Using LDA in SIESTA, we calculated the effective electron mass and minimum direct gap of 15 crystals that contain aluminium, and the results are collected in the table below. Each structure had first been relaxed with PBE, a separate method from that used for the calculations themselves. The figure for mean atomic mass is no product of the calculations: the formula fixes it.

| crystal | structure | electron mass (mₑ) | mean atomic mass (u) | minimum direct gap (eV) |
|---|---|---|---|---|
| YScAlN3 | I4mm | 0.196 | 34 | 0.45 |
| AlGaInP3 | P3m1 | 0.106 | 51 | 0.92 |
| ScAlGaN3 | P3m1 | 0.286 | 31 | 2.62 |
| ScAl3O6 | P-3m1 | 1.868 | 22 | 4.07 |
| Na4VAlO6 | F222 | 3.182 | 22 | 1.58 |
| Al2GaInO6 | Cm | 0.272 | 33 | 1.88 |
| ScAlN2 | R-3m | 0.348 | 25 | 1.46 |
| GaAlSb2 | Cm | 0.023 | 85 | 0.34 |
| Al4SiO8 | C2/m | 0.399 | 20 | 4.44 |
| Y3AlO6 | Cm | 0.470 | 39 | 3.37 |
| ScAl2GaN4 | Pm | 0.317 | 28 | 3.31 |
| Al3SbAs2 | Imm2 | 0.328 | 59 | 1.12 |
| AlIn3O6 | Cm | 0.161 | 47 | 0.84 |
| Al3PN2 | Cmc2_1 | 0.380 | 23 | 2.49 |
| Sc2AlInN4 | I-4m2 | 0.454 | 36 | 1.44 |

- For effective electron mass, Na4VAlO6 sits at the upper end of the table with 3.182 mₑ and GaAlSb2 at the lower end with 0.023 mₑ.
- On the whole, crystals with a larger effective electron mass also have a larger minimum direct gap, though the rule is not strict.
- One pair that breaks the pattern is Sc2AlInN4 and ScAlGaN3. Although Sc2AlInN4 has a larger effective electron mass (0.454 mₑ, compared with 0.286 mₑ for ScAlGaN3), its minimum direct gap is smaller (1.44 eV, compared with 2.62 eV).
- A further exception comes from Na4VAlO6 and Al4SiO8. The effective electron mass of Na4VAlO6 is larger, 3.182 mₑ compared with 0.399 mₑ, but its minimum direct gap of 1.58 eV is smaller than the 4.44 eV found for Al4SiO8.
- A mean effective electron mass of 1.059 mₑ for the 6 crystals that contain oxygen compares with 0.271 mₑ for all the others.